**Electron affinity, ionisation energy and band gap computed for single layers**

The table below lists the electron affinity, ionisation energy and band gap of 15 single layers, all calculated with HSE06 in VASP. Before these calculations, the structures were relaxed with PBEsol, which is a different method from the one used for the values here.

\begin{tabular}{lrrr}
\hline
crystal & electron affinity (eV) & ionisation energy (eV) & band gap (eV) \\
\hline
ZrHfO4 & 2.74 & 8.96 & 6.2 \\
CaZnCl4 & 3.04 & 8.91 & 5.9 \\
CuBr & 3.12 & 6.37 & 3.2 \\
WMo2Te6 & 3.49 & 5.13 & 1.6 \\
PbI2 & 3.55 & 6.83 & 3.3 \\
BiI3 & 3.70 & 7.04 & 3.3 \\
Ga2In4TeSe5 & 3.95 & 5.96 & 2.0 \\
CdSnAs2S6 & 4.19 & 6.16 & 2.0 \\
Sc2SnTe4 & 4.22 & 5.23 & 1.0 \\
CrAlBr6 & 4.33 & 7.65 & 3.3 \\
Bi3SbTe4Se2 & 4.52 & 5.67 & 1.2 \\
HgGeI4 & 4.60 & 6.29 & 1.7 \\
Na2ReI6 & 4.64 & 7.01 & 2.4 \\
Zr4TeSeS6 & 5.00 & 5.93 & 0.9 \\
ZrS2 & 5.03 & 6.94 & 1.9 \\
\hline
\end{tabular}

There is a tendency for a higher ionisation energy to go with a larger band gap. It is a tendency, not a strict rule. The tendency does not hold for Zr4TeSeS6 and WMo2Te6. Although Zr4TeSeS6 has a higher ionisation energy (5.93 eV against 5.13 eV), its band gap (0.9 eV) is smaller than that of WMo2Te6 (1.6 eV). Likewise, HgGeI4 has a higher ionisation energy than Ga2In4TeSe5 (6.29 eV and 5.96 eV), but the band gap of HgGeI4 is smaller than that of Ga2In4TeSe5, with 1.7 eV against 2.0 eV.